This table brings together 9 crystals of space group R3m and their elastic constant C44, transverse speed of sound and elastic constant C12. The numbers come from PET-MAD-S 1.6 calculations run in UPET 0.3.1.

| crystal | C44 (GPa) | transverse speed of sound (km/s) | C12 (GPa) |
|---|---|---|---|
| Cd2AsCl | 8.2 | 1.6 | 41 |
| Zn7Se3S4 | 28.2 | 2.6 | 46 |
| AlAuN2 | 31.4 | 2.3 | 122 |
| Y2PdPtBi2 | 35.2 | 1.9 | 67 |
| LuCuPF | 44.3 | 2.6 | 91 |
| Si9Ge5 | 44.9 | 3.8 | 48 |
| Y2ScInN4 | 90.6 | 4.1 | 95 |
| HfVSiN | 97.2 | 3.1 | 98 |
| NbVSiC | 106.6 | 3.9 | 114 |

If you sort the crystals by transverse speed of sound, the elastic constant C44 generally climbs along with it, if not at every single step. Not all crystals follow this pattern. The transverse speed of sound is higher for Zn7Se3S4 (2.6 km/s) than for Y2PdPtBi2 (1.9 km/s), whereas the elastic constant C44 of Zn7Se3S4 (28.2 GPa) is lower than that of Y2PdPtBi2 (35.2 GPa). Looking down the transverse speed of sound column, the largest value belongs to Y2ScInN4 (4.1 km/s) and the smallest to Cd2AsCl (1.6 km/s).